## Debye temperature, minimum optical phonon frequency, Poisson's ratio and elastic constant C12 of crystals that contain molybdenum

For 7 crystals that contain molybdenum, the Debye temperature, minimum optical phonon frequency, Poisson's ratio and elastic constant C12 were computed at the r2SCAN level with the unnamed plane-wave code. The results are collected in the table.

| crystal | structure | elastic Debye temperature (K) | min. optical phonon at Γ (cm⁻¹) | Poisson's ratio | C12 (GPa) |
|---|---|---|---|---|---|
| VMoC | I-4m2 | 579 | 141.9 | 0.2718 | 123 |
| TiNbRuMo | F-43m | 431 | 199.3 | 0.3146 | 131 |
| MoB2 | P6/mmm | 778 | 285.4 | 0.2648 | 135 |
| NbVMo | I4mm | 225 | 190.0 | 0.4454 | 148 |
| Al5RhWMo | P4/mmm | 429 | 88.4 | 0.3144 | 163 |
| Hf3MoN4 | P-6m2 | 475 | 63.0 | 0.3042 | 173 |
| Cu2RuMo | P4/mmm | 379 | 110.0 | 0.3546 | 211 |

Crystals with a higher Poisson's ratio tend to have a lower Debye temperature. This tendency is not followed by TiNbRuMo and Al5RhWMo. Although TiNbRuMo has the higher Poisson's ratio (0.3146 against 0.3144), its Debye temperature is higher (431 K against 429 K).